### Notes on crystals that contain scandium: minimum optical phonon frequency and volume per atom

The following 11 crystals that contain scandium were calculated with PET-OMat-S+D3(BJ). The program was UPET 0.3.1. The table shows their minimum optical phonon frequency and volume per atom. One column differs in kind. The mean atomic mass follows from the formula and is not a calculated result.

```
crystal,min. optical phonon at Γ (cm⁻¹),volume per atom (Å³),mean atomic mass (u)
ScAl5N6 (C2/m),251.25,8.74,22
Sc2AlN3 (P-3m1),184.41,10.23,26
Sc4InN5 (Immm),124.53,11.52,36
SrScGeH (P-6m2),102.03,20.23,52
ScGaCl6 (R3),84.74,24.55,41
ScCuTe2 (P3m1),70.03,25.06,91
LuScCl6 (R3),64.88,26.97,54
NaScTe2 (I4/mcm),33.03,29.06,81
ScInTeSe2 (R3m),26.29,25.87,89
Sc3Al3InN7 (I4mm),-58.88,10.34,31
MgScSe2I (P2/m),-104.26,26.68,71
```

The minimum optical phonon frequency reaches its maximum for ScAl5N6 and its minimum for MgScSe2I. The two values are 251.25 cm⁻¹ and −104.26 cm⁻¹. An inverse trend is visible. Crystals with a higher minimum optical phonon frequency mostly show a smaller volume per atom. Compare ScCuTe2 and Sc3Al3InN7. The minimum optical phonon frequency of ScCuTe2 is higher, at 70.03 cm⁻¹ against −58.88 cm⁻¹. Yet its volume per atom is larger: 25.06 Å³ against 10.34 Å³. LuScCl6 and ScInTeSe2 also run against the tendency. With 64.88 cm⁻¹, the minimum optical phonon frequency of LuScCl6 is higher than the 26.29 cm⁻¹ of ScInTeSe2. The volume per atom of LuScCl6, at 26.97 Å³, is larger than that of ScInTeSe2, at 25.87 Å³.

Negative values in this phonon table should be read as imaginary frequencies. Where such a frequency appears, the structure is not stable in the form given.